### Transverse speed of sound and minimum optical phonon frequency of crystals that contain selenium

This table lists 10 crystals that contain selenium with their transverse speed of sound and minimum optical phonon frequency. All values were calculated with PET-MAD-S 1.6 in UPET 0.3.1.

```
crystal              transverse speed of sound (km/s)  min. optical phonon at Γ (cm⁻¹)
Pt2Te2SeS (Pm)                                  1.616                             82.1
MgPbSeS (R3m)                                   2.333                             68.4
Hg6Se5S (P3m1)                                  1.365                             16.8
Cd8Te3Se3S2 (Pm)                                1.587                             22.7
Zn3Hg3Te4Se2 (P3m1)                             1.610                             17.4
MgCd4Se5 (I-4m2)                                1.780                             35.7
Nb2GeSe (Imm2)                                  3.327                            142.2
AlWSe4 (C2/m)                                   2.393                             54.2
InCuSe2 (P3m1)                                  1.801                             33.1
Ba2HfSe4 (I4/mmm)                               2.084                             42.9
```

As a tendency, minimum optical phonon frequency and transverse speed of sound rise together. Entries with a higher minimum optical phonon frequency generally show a higher transverse speed of sound. Not every pair follows this. Pt2Te2SeS has a higher minimum optical phonon frequency than Ba2HfSe4, 82.1 cm⁻¹ against 42.9 cm⁻¹, yet its transverse speed of sound is lower: 1.616 km/s against 2.084 km/s. At the top end of the minimum optical phonon frequency range stands Nb2GeSe with 142.2 cm⁻¹. The bottom end is Hg6Se5S with 16.8 cm⁻¹.